**Young's modulus and density of crystals that contain sulfur**

Below are the Young's modulus and density of 10 crystals that contain sulfur. None of these values is measured: each was calculated with SevenNet-0, using SevenNet 0.13.0.

\begin{tabular}{lrrr}
\hline
crystal & structure & Young's modulus (GPa) & density (g/cm³) \\
\hline
Mg4CdS5 & R3m & 54.9 & 2.59 \\
Li4Mg2Sn2SeS7 & P1 & 37.4 & 2.75 \\
Rb4Ni3Pd3S8 & C2 & 17.4 & 4.06 \\
GaInS3 & P6\_3/mmc & 48.9 & 4.26 \\
Zn5Te2S3 & C2 & 48.5 & 4.75 \\
ZnCd2TeSeS & Pmm2 & 37.5 & 5.15 \\
LaHS & P4/nmm & 92.3 & 5.19 \\
CdHgS2 & P3m1 & 34.1 & 5.85 \\
SnPb4Se3S2 & R-3m & 52.7 & 7.29 \\
Lu3PbS4 & Pm-3m & 44.4 & 8.30 \\
\hline
\end{tabular}

Of the crystals in the table, Lu3PbS4 has the highest density (8.30 g/cm³) and Mg4CdS5 the lowest density (2.59 g/cm³). No clear trend links the density to the Young's modulus in these results. The density hardly distinguishes ZnCd2TeSeS from LaHS, with 5.15 g/cm³ against 5.19 g/cm³. The Young's modulus, by contrast, is 37.5 GPa for ZnCd2TeSeS and 92.3 GPa for LaHS.